Calculations with LAK in VASP 6.6.1 supply the effective electron mass and minimum direct gap of 9 crystals of two elements, and these values make up the table below. The geometries were not optimized anew: they had been relaxed beforehand with PBE. The mean atomic mass is given for reference. It is determined by the formula rather than by the calculations.

```
crystal  structure  mean atomic mass (u)  electron mass (mₑ)  minimum direct gap (eV)
SiO2            C2                    20                0.57                    6.214
ZrO2      P4_2/nmc                    41                0.86                    4.822
MgTe        P6_3mc                    76                0.20                    3.249
Ge3N4         P31c                    39                0.26                    2.887
Al2O3         R-3c                    20                0.38                    7.100
MgO         P6_3mc                    20                0.36                    4.295
SiO2      P6_3/mmc                    20                0.59                    5.538
MgSe        P6_3mc                    52                0.23                    3.635
SnO2        rutile                    50                0.21                    1.681
```

Among these crystals, Al2O3 has the largest minimum direct gap and SnO2 the smallest. In most cases, the crystals whose effective electron mass is larger are also those whose minimum direct gap is larger. Consider, as a counterexample, ZrO2 and Al2O3. The effective electron mass is 0.86 mₑ for ZrO2 and 0.38 mₑ for Al2O3, whereas the minimum direct gap is 4.822 eV and 7.100 eV, so the minimum direct gap of ZrO2 is smaller despite its larger effective electron mass.